### Computed density of states near the Fermi level and Fermi velocity of crystals that contain platinum

The table lists the density of states near the Fermi level and Fermi velocity of 11 crystals that contain platinum, calculated with PBE in GPAW 26.7.0. The geometries used here come from an earlier relaxation with PBEsol.

| crystal | structure | DOS within 0.2 eV of the Fermi level (states/eV per atom) | mean Fermi velocity (×10⁵ m/s) |
|---|---|---|---|
| MnPtSb | half-Heusler | 0.3 | 7.927 |
| AgAu2Pt | F-43m | 0.3 | 9.203 |
| Cu2Pt | I4/mmm | 0.4 | 8.171 |
| GaCuPt | half-Heusler | 0.4 | 9.374 |
| Ga2NiPt | P4/mmm | 0.5 | 6.544 |
| FeCuPt2 | P4/mmm | 0.7 | 3.709 |
| ZnPt3 | Cu3Au type | 0.9 | 4.461 |
| PtRu2 | CdI2 type | 1.0 | 5.209 |
| Co2NiPt | Pmmm | 1.1 | 3.001 |
| FeCoPt | Imm2 | 1.1 | 2.761 |
| Ti2PdPt | Pmm2 | 1.1 | 3.136 |

Of all entries, the highest Fermi velocity belongs to GaCuPt (9.374 ×10⁵ m/s) and the lowest Fermi velocity to FeCoPt (2.761 ×10⁵ m/s). As the Fermi velocity increases, the density of states near the Fermi level tends to decrease. Take GaCuPt and MnPtSb. The Fermi velocity of GaCuPt is higher, 9.374 ×10⁵ m/s against 7.927 ×10⁵ m/s, but its density of states near the Fermi level, 0.4 states/eV per atom, is higher than that of MnPtSb, 0.3 states/eV per atom.